# Outward shift of the neighbours and density of states near the Fermi level of point defects in crystals that contain aluminium

The table lists the outward shift of the neighbours and density of states near the Fermi level of 7 point defects in crystals that contain aluminium, calculated with PBEsol in Quantum ESPRESSO.

```
crystal     crystal structure                                      defect  mean outward shift of neighbours (Å)  DOS within 0.4 eV of the Fermi level (states/eV per atom)
AlPtMo6                  Pm-3                Pt vacancy, cell of 31 atoms                                −0.054                                                        0.7
AlRu                CsCl type         Ru-on-Al antisite, cell of 32 atoms                                −0.004                                                        0.8
Al5W                   P6_322                 W vacancy, cell of 35 atoms                                 0.000                                                        0.3
AlMo3                   Pm-3n         Al-on-Mo antisite, cell of 32 atoms                                 0.002                                                        0.5
LaAl3Au                  I4mm         Al-on-Au antisite, cell of 25 atoms                                 0.043                                                        0.3
Ti2AlCu                  Pmmm         Ti-on-Cu antisite, cell of 32 atoms                                 0.045                                                        1.0
ZrHf5Al2N2                 Cm  Hf vacancy (site 2 of 5), cell of 29 atoms                                 0.110                                                        0.5
```

Sorting the crystals by density of states near the Fermi level does not produce any clear ordering in outward shift of the neighbours.